## Calculated Young's modulus, transverse speed of sound and volume per atom for crystals that contain chlorine

Using UPET 0.3.1 with PET-OMat-S, we computed the Young's modulus, transverse speed of sound and volume per atom of 13 crystals that contain chlorine. The table gives the values.

| crystal | Young's modulus (GPa) | transverse speed of sound (km/s) | volume per atom (Å³) |
|---|---|---|---|
| CsGeBr2Cl (Cm) | 13.26 | 1.2 | 37.189 |
| TlCl (rock salt) | 18.82 | 1.1 | 34.702 |
| CsCaCl3 (cubic perovskite) | 33.75 | 2.2 | 32.700 |
| Rb2TaCl6 (Fm-3m) | 14.40 | 1.3 | 30.441 |
| K3Co2Cl7 (I4/mmm) | 29.57 | 2.1 | 25.558 |
| Na2BrCl (P4/mmm) | 31.99 | 2.2 | 25.378 |
| Na3AuCl4 (I4/mmm) | 26.99 | 1.6 | 22.702 |
| Sr4H4Br3Cl (I4mm) | 46.57 | 2.2 | 21.848 |
| Na2NiCl4 (Pbam) | 36.39 | 2.3 | 21.652 |
| LaClO (P4/nmm) | 82.20 | 2.4 | 19.855 |
| Li3BrCl2 (I4/mmm) | 44.87 | 2.6 | 18.400 |
| Ni2Sb2PCl (P2_1) | 83.69 | 2.2 | 18.294 |
| YClO (P4/nmm) | 79.03 | 2.6 | 17.131 |

The Young's modulus was highest for Ni2Sb2PCl (83.69 GPa) and lowest for CsGeBr2Cl (13.26 GPa). There was a general trend in the table for the volume per atom to be smaller when the Young's modulus was higher. The trend did not hold for CsCaCl3 and Na3AuCl4: CsCaCl3 had the higher Young's modulus (33.75 GPa, against 26.99 GPa for Na3AuCl4), but its volume per atom, 32.700 Å³, was larger than that of Na3AuCl4, 22.702 Å³.